Listed here are 12 films with (100) faces that contain sulfur together with their mean nearest-neighbour distance, ionisation energy and electron affinity. The values were computed with PBE in GPAW.

| crystal | crystal structure | film | mean nearest-neighbour distance (Å) | ionisation energy (eV) | electron affinity (eV) |
|---|---|---|---|---|---|
| Ga2SeS2(100) | Imm2 | 3.7 Å | 2.26 | 6.08 | 3.624 |
| K2S3(100) | Cmc2_1 | 3.7 Å | 2.47 | 4.77 | 3.009 |
| Zr2Ti2SO7(100) | – | 8 Å, S at the surface | 1.96 | 7.27 | 4.531 |
| VS(100) | Pnma | 5.8 Å | 2.30 | 4.96 | 4.920 |
| In2SeS2(100) | C2 | 4.9 Å | 2.61 | 6.01 | 5.260 |
| Si3S2O4(100) | – | 8 Å, S at the surface | 1.74 | 6.62 | 2.107 |
| CdBiS2Br(100) | C2/m | 13.2 Å | 2.61 | 5.09 | 4.292 |
| Zn2CdS3(100) | I-4m2 | 5.9 Å | 2.35 | 5.88 | 3.905 |
| Sn2SeS(100) | Pmn2_1 | 4.1 Å | 2.66 | 4.92 | 4.030 |
| Pb6SeS5(100) | C2/m | 12.8 Å | 2.78 | 4.54 | 3.427 |
| BaZrS3(100) | Pnma | 10.8 Å | 2.61 | 5.76 | 4.758 |
| Mn2HgS3(100) | Imm2 | 4.1 Å | 2.37 | 4.57 | 4.395 |

The largest mean nearest-neighbour distance in the table is that of Pb6SeS5(100), at 2.78 Å, and the smallest is that of Si3S2O4(100), at 1.74 Å. A higher ionisation energy mostly goes together with a smaller mean nearest-neighbour distance in this table. In2SeS2(100) and VS(100) do not follow the tendency. The ionisation energy is 6.01 eV for In2SeS2(100) and 4.96 eV for VS(100), so higher for In2SeS2(100), while the mean nearest-neighbour distance of In2SeS2(100) (2.61 Å) is larger than that of VS(100) (2.30 Å).